**Calculated mean nearest-neighbour distance and Young's modulus for crystals of three elements**

These 9 crystals of three elements are listed with their mean nearest-neighbour distance and Young's modulus, which we calculated with r2SCAN+D3(BJ) in GPAW 26.7.0. No calculation is needed for the mean atomic mass, since the formula fixes it.

| crystal | mean atomic mass (u) | mean nearest-neighbour distance (Å) | Young's modulus (GPa) |
|---|---|---|---|
| Al3As2P (P3m1) | 44 | 2.405 | 118.9 |
| Na4HF3 (Pm-3m) | 19 | 2.305 | 80.5 |
| Na2HF (P4/mmm) | 16 | 2.322 | 71.2 |
| In4Se3S (P3m1) | 91 | 2.610 | 41.0 |
| SnSeS (P-3m1) | 77 | 2.639 | 53.5 |
| AlBP2 (R3m) | 25 | 2.079 | 190.7 |
| AlIn3Sb4 (Pmm2) | 107 | 2.738 | 65.1 |
| CsPbCl3 (cubic perovskite) | 89 | 3.048 | 28.9 |
| AlBAs2 (R3m) | 47 | 2.177 | 159.8 |

As the mean nearest-neighbour distance goes up, the Young's modulus mostly goes down. The trend fails for AlIn3Sb4 and In4Se3S. AlIn3Sb4 leads in mean nearest-neighbour distance, 2.738 Å to 2.610 Å, and yet its Young's modulus of 65.1 GPa is higher than the 41.0 GPa of In4Se3S. Averaged over the 4 crystals that contain aluminium, the Young's modulus is 133.6 GPa, against 55.0 GPa for the rest.